The table below lists the formation energies of 14 crystals that contain tantalum, which I calculated with PBE in SIESTA. The mean atomic mass in the table is not a calculated result. It follows from the formula.

```
crystal              formation energy (eV/atom)  mean atomic mass (u)
Ta3Nb2VN6 (P31m)                         -1.349                 71.97
TaSi2 (P6_222)                           -0.488                 79.04
TiTaGe2 (P4/mmm)                         -0.130                 93.52
TaNbO4F2 (Pmmm)                          -2.862                 46.98
TiTa2W3 (P2/m)                           -0.043                160.21
TaAsP (P2/c)                             -0.549                 95.62
TaGe (zinc blende)                        1.074                126.79
Ta2Ni (I4/mcm)                           -0.238                140.20
TaBO4 (I4_1/amd)                         -2.733                 42.63
Ta3WO8 (Cmmm)                            -2.430                 71.22
Ta5NbC6 (P-3m1)                          -0.676                 89.14
Ti2TaNbRu4 (P4/mmm)                      -0.530                 96.73
TiTaCo2 (P4/mmm)                         -0.263                 86.67
TaNbGa6 (C2/m)                           -0.218                 86.52
```

As a rule in this table, a higher formation energy goes together with a higher mean atomic mass. One pair that does not fit is TaNbGa6 (formation energy -0.218 eV/atom, mean atomic mass 86.52 u) and TaAsP (formation energy -0.549 eV/atom, mean atomic mass 95.62 u). The formation energy of TaNbGa6 is higher, and still its mean atomic mass is lower. I see the same break in the pattern for TaSi2 compared with Ta5NbC6. TaSi2 has a higher formation energy, -0.488 eV/atom to -0.676 eV/atom, while its mean atomic mass (79.04 u) is lower than that of Ta5NbC6 (89.14 u). I get the highest formation energy for TaGe, at 1.074 eV/atom, and the lowest formation energy for TaNbO4F2, at -2.862 eV/atom. I split the table: the 3 crystals that contain oxygen average -2.675 eV/atom in formation energy, the remaining ones -0.310 eV/atom.